This table gives calculated values of the surface energy and mean nearest-neighbour distance for 9 films that contain oxygen. The calculations used SevenNet-0+D3(BJ) and were carried out in SevenNet 0.13.0.

| crystal | crystal structure | film | surface energy (J/m²) | mean nearest-neighbour distance (Å) |
|---|---|---|---|---|
| LiAlO2(11-20) | R-3m | 8.4 Å | 2.4 | 1.88 |
| TiO2(001) | I4_1/amd | 7.1 Å | 1.3 | 1.94 |
| SiGeO4(110) | C222_1 | 10.0 Å | 1.2 | 1.66 |
| ZrHfO4(010) | P2_1/c | 4.8 Å | 1.4 | 1.98 |
| Au2O3(010) | Fdd2 | 12.8 Å | 1.0 | 2.00 |
| Sr2TiSnO6(100) | I4/m | 11.2 Å | 1.3 | 2.06 |
| GeSnO4(100) | P-42_1m | 4.6 Å | 1.0 | 1.83 |
| KBrO3(11-20) | R3m | 11.8 Å | 0.3 | 1.90 |
| Cs2O(11-20) | R-3m | 10.3 Å | 0.3 | 2.67 |

The crystals LiAlO2(11-20) and KBrO3(11-20) are almost equal in mean nearest-neighbour distance (1.88 Å and 1.90 Å) but distinctly different in surface energy (2.4 J/m² and 0.3 J/m²). No evident connection between the mean nearest-neighbour distance and the surface energy can be discerned in these data.